## Computed mean nearest-neighbour distance and formation energy across crystals that contain caesium

This table collects 8 crystals that contain caesium. Their mean nearest-neighbour distance and formation energy were calculated with UPET at the PET-OMat-S level. The mean atomic mass is not a calculated result. It follows directly from the formula.

```
crystal	structure	mean nearest-neighbour distance (Å)	formation energy (eV/atom)	mean atomic mass (u)
Cs2LiSbI4Br2	Pm	2.9369	-1.202	106.2
Cs2LiBiCl6	Fm-3m	2.8863	-1.779	69.4
Cs2CdCl4	I4/mmm	2.8978	-1.809	74.3
CsLi3S2	P-3m1	2.5108	-1.039	36.3
Cs2InBiBrCl5	I4mm	2.9752	-1.547	84.7
Cs2TiPCl	P-6m2	3.0505	-0.833	76.0
CsK2GaCl6	Fm-3m	2.7919	-1.703	49.4
Cs2AgBi	Cmcm	3.3754	-0.334	145.7
```

Crystals with a higher mean atomic mass tend to have a larger mean nearest-neighbour distance as well, though not in every case. An example that goes the other way: the mean atomic mass of Cs2LiSbI4Br2 (106.2 u) is higher than that of Cs2TiPCl (76.0 u), and still Cs2LiSbI4Br2 has a smaller mean nearest-neighbour distance, 2.9369 Å compared with 3.0505 Å. If you sort by mean nearest-neighbour distance, Cs2AgBi comes out on top with 3.3754 Å, while CsLi3S2 sits at the bottom with 2.5108 Å.